I ran PBEsol calculations in Quantum ESPRESSO 7.5 for 12 films with (11-20) faces that contain oxygen. The table gives their mean nearest-neighbour distance, ionisation energy and band gap.

| crystal | crystal structure | film | mean nearest-neighbour distance (Å) | ionisation energy (eV) | band gap (eV) |
|---|---|---|---|---|---|
| ScAlO3(11-20) | R3c | 7.6 Å | 1.89 | 6.601 | 3.735 |
| AlInCdO4(11-20) | R3m | 5.0 Å | 1.94 | 5.699 | 1.001 |
| GaInO3(11-20) | R3c | 5.3 Å | 1.95 | 6.789 | 1.415 |
| Al2O3(11-20) | R3m | 7.6 Å | 1.80 | 6.733 | 3.210 |
| ZnGeO3(11-20) | R3c | 7.5 Å | 1.84 | 6.907 | 1.225 |
| Li2TaNbO6(11-20) | R-3 | 10.3 Å | 1.89 | 7.031 | 3.150 |
| NaSbO3(11-20) | R-3 | 10.7 Å | 2.04 | 7.000 | 2.092 |
| Ba2SO(11-20) | R-3m | 8.3 Å | 2.61 | 3.824 | 2.270 |
| MgSnO3(11-20) | R-3 | 10.6 Å | 2.02 | 6.812 | 1.394 |
| ZnCdO2(11-20) | P3m1 | 10.1 Å | 1.98 | 5.781 | 0.651 |
| La3YO6(11-20) | P3m1 | 7.7 Å | 2.25 | 4.122 | 2.832 |
| MgZnO2(11-20) | P3m1 | 9.8 Å | 1.93 | 5.782 | 2.089 |

The band gap of ScAlO3(11-20) is the largest here, 3.735 eV. The band gap of ZnCdO2(11-20) is the smallest, 0.651 eV. Knowing the mean nearest-neighbour distance of a crystal here tells you little about its band gap.